# Computed mean nearest-neighbour distance, density and degree of spin polarisation near the Fermi level for crystals that contain cadmium

The following table gives calculated mean nearest-neighbour distance, density and degree of spin polarisation near the Fermi level for 8 crystals that contain cadmium. The calculations used LDA and were carried out in SIESTA 5.4.2.

```
crystal    structure  mean nearest-neighbour distance (Å)  density (g/cm³)  degree of spin polarisation (%)
CrCdS2           R3m                               2.3656              4.4                            99.81
CrCdSe2          R3m                               2.5006              5.3                           100.00
CrCdTe2          R3m                               2.6802              5.7                           100.00
MgCd2CoO4       P3m1                               2.0055              5.8                            83.41
MgCd2NiO4       P3m1                               2.0048              5.9                            66.39
CdCoSe2          R3m                               2.3793              6.1                            27.87
CdCoO2         P-4m2                               1.9795              6.6                            81.39
CdCoTe2          R3m                               2.5267              6.6                            18.22
```

The table shows an inverse tendency between degree of spin polarisation near the Fermi level and density. A higher degree of spin polarisation near the Fermi level mostly comes with a lower density. A counterexample: CrCdTe2 (degree of spin polarisation near the Fermi level 100.00 %, density 5.7 g/cm³) and CrCdS2 (degree of spin polarisation near the Fermi level 99.81 %, density 4.4 g/cm³). The degree of spin polarisation near the Fermi level of CrCdTe2 is higher, yet its density is higher.

Splitting the table by whether the crystals contain chromium gives a mean degree of spin polarisation near the Fermi level of 99.94 % for those 3 crystals and 55.46 % for the rest. CrCdS2 and CrCdTe2 have nearly the same degree of spin polarisation near the Fermi level (99.81 % and 100.00 %), but clearly different density: 4.4 g/cm³ against 5.7 g/cm³.